Mean nearest-neighbour distance and surface energy for films with (110) faces

This table holds 14 films with (110) faces. Its columns give the mean nearest-neighbour distance and surface energy. All values came from PET-MAD-S 1.6 calculations in UPET.

| crystal | crystal structure | film | mean nearest-neighbour distance (Å) | surface energy (J/m²) |
|---|---|---|---|---|
| CdS(110) | rock salt | 9.5 Å | 2.64 | 0.83 |
| LiZnN(110) | half-Heusler | 7.0 Å | 1.98 | 1.09 |
| YPtSb(110) | half-Heusler | 13.8 Å | 2.78 | 1.20 |
| CoSbO4(110) | Imma | 6.3 Å | 1.90 | 1.22 |
| LiCuPd2(110) | Heusler | 8.5 Å | 2.53 | 1.40 |
| AlNi(110) | CsCl type | 16.4 Å | 2.45 | 1.63 |
| WSiGe(110) | I4mm | 11.6 Å | 2.57 | 1.73 |
| Hf3TiC4(110) | P4/mmm | 9.1 Å | 2.20 | 1.81 |
| InN(110) | rock salt | 8.2 Å | 2.26 | 1.84 |
| Pd(110) | fcc | 5.6 Å | 2.71 | 1.90 |
| MoN(110) | I4/mmm | 8.0 Å | 2.01 | 2.05 |
| TaVRu2(110) | P4/mmm | 6.2 Å | 2.59 | 2.91 |
| W(110) | bcc | 8.9 Å | 2.67 | 3.53 |
| TaC(110) | rock salt | 7.9 Å | 2.16 | 3.62 |

The surface energy ranged from 0.83 J/m² for CdS(110) to 3.62 J/m² for TaC(110). We looked for a link between mean nearest-neighbour distance and surface energy. The table showed none that was clear. A similar mean nearest-neighbour distance did not mean a similar surface energy. CdS(110) and W(110) had mean nearest-neighbour distance values of 2.64 Å and 2.67 Å, but surface energy values of 0.83 J/m² and 3.53 J/m².